## Point defects in crystals that contain bromine: maximum atomic spin moment and gap between filled and empty levels

The table lists maximum atomic spin moment and gap between filled and empty levels for 7 point defects in crystals that contain bromine, calculated with LDA in SIESTA. The crystal structures used here had been relaxed beforehand with PBEsol.

| crystal | crystal structure | defect | max. spin moment of an atom (μB) | gap between filled and empty levels (eV) |
|---|---|---|---|---|
| Cs2Mg2I3Br3 | P-6m2 | Al-doped, cell of 30 atoms | 0.370 | 0.231 |
| Ca2BrN | R-3m | Ca vacancy, +2.25% biaxial strain in the (0001) plane, cell of 27 atoms | 0.552 | 0.148 |
| Rb2IBrO6 | R3m | 4.17% N | 0.836 | 0.142 |
| SrLi4Se2Br2 | P4/mmm | Sb-doped, cell of 36 atoms | 0.641 | 0.133 |
| Cs3ZnBr5 | I4/mcm | Cu-doped, cell of 36 atoms | 0.372 | 0.000 |
| CsBr | CsCl type | Se-doped, cell of 32 atoms | 0.838 | 0.000 |
| Sr2BBrN2 | R-3m | S-doped, cell of 24 atoms | 0.243 | 0.000 |

In this table, maximum atomic spin moment and gap between filled and empty levels show no clear relation to each other. In maximum atomic spin moment, the table spans from S-doped Sr2BBrN2, at 0.243 μB, up to Se-doped CsBr, at 0.838 μB. With maximum atomic spin moments of 0.370 μB and 0.372 μB, Al-doped Cs2Mg2I3Br3 and Cu-doped Cs3ZnBr5 are almost alike in this respect, but the gap between filled and empty levels is 0.231 eV for Al-doped Cs2Mg2I3Br3 and 0.000 eV for Cu-doped Cs3ZnBr5.